**Calculated elastic constant C44, refractive index and birefringence of crystals of three elements**

Below, 6 crystals of three elements are listed together with their elastic constant C44, refractive index and birefringence. All values were computed in the unnamed code with r2SCAN.

```
crystal,structure,C44 (GPa),long-wavelength refractive index,"birefringence, extraordinary less ordinary index"
Al3As2P,P3m1,41.55,2.81,0.00
ZnAl2Se4,I-4,38.73,2.37,0.00
InPS4,I-4,20.46,2.26,0.06
GaAlN2,P3m1,106.59,2.18,0.03
BeTeO4,I-4,19.25,1.69,0.04
ThCs2F6,P-62m,13.74,1.55,0.02
```

With 106.59 GPa, GaAlN2 has the highest elastic constant C44 of all entries, whereas the elastic constant C44 of ThCs2F6, 13.74 GPa, is the lowest. Refractive index and elastic constant C44 are positively correlated in this set: crystals whose refractive index is higher mostly have a higher elastic constant C44. ZnAl2Se4 and GaAlN2 run counter to this tendency. With 2.37, ZnAl2Se4 has a higher refractive index than GaAlN2 with 2.18, but a lower elastic constant C44: 38.73 GPa compared with 106.59 GPa. The mean elastic constant C44 is 62.29 GPa for the 3 crystals that contain aluminium and 17.82 GPa for all other crystals in the table.